**Point defects in crystals that contain magnesium, density of states near the Fermi level and substitution energy**

Data: density of states near the Fermi level and substitution energy of 18 point defects in crystals that contain magnesium, each value calculated in the unnamed plane-wave code with r2SCAN.

| crystal | crystal structure | defect | DOS within 0.4 eV of the Fermi level (states/eV per atom) | substitution energy (eV) |
|---|---|---|---|---|
| MgSc | CsCl type | Cu-doped, cell of 32 atoms | 0.978 | -0.071 |
| YMgAg | P-62m | Ca-doped, cell of 27 atoms | 0.779 | 0.196 |
| LaMgGa | P-62m | Sn-doped, cell of 27 atoms | 0.506 | -0.220 |
| MgGa3Ni4 | R-3m | Al-doped, cell of 32 atoms | 0.470 | -0.567 |
| Mg3Sc2Ru | P4/mmm | Li-doped, cell of 54 atoms | 0.426 | -0.030 |
| La2Mg17 | R-3m | Lu-doped, cell of 38 atoms | 0.419 | 1.175 |
| Mg6GaSb | Pmm2 | Bi-doped, cell of 32 atoms | 0.405 | 0.287 |
| MgPt5P | P4/mmm | Sb-doped, cell of 28 atoms | 0.401 | 1.564 |
| Mg2TaPt3 | P4/mmm | Zn-doped, cell of 24 atoms | 0.395 | 0.414 |
| Mg6AlSn | P-6m2 | Ag-doped, cell of 24 atoms | 0.380 | -0.032 |
| Mg2Ga3Ru | R-3m | Zn-doped, cell of 24 atoms | 0.371 | -0.039 |
| Mg4P2Se | P4/mmm | Te-doped, cell of 28 atoms | 0.368 | 1.529 |
| MgCu2O3 | Pmmn | C-doped, cell of 48 atoms | 0.365 | 6.179 |
| LiMg7 | P-6m2 | Zn-doped, +0.5% biaxial strain in the (0001) plane, cell of 24 atoms | 0.342 | 0.093 |
| La2MgZn3Al4 | P-4m2 | Ga-doped, cell of 30 atoms | 0.313 | -0.078 |
| BaMg2Ge2 | I4/mmm | Li-doped, cell of 25 atoms | 0.227 | -0.116 |
| MgAlAu2 | P6_3/mmc | Sn-doped, cell of 32 atoms | 0.208 | 1.008 |
| MgB2 | P6/mmm | C-doped, cell of 72 atoms | 0.206 | 0.064 |

Between the substitution energy and the density of states near the Fermi level there is no clear relation in this data. Highest value of density of states near the Fermi level: Cu-doped MgSc, 0.978 states/eV per atom. Lowest value: C-doped MgB2, 0.206 states/eV per atom. Convention: neutral defects, with energies for atoms exchanged with the pure elements.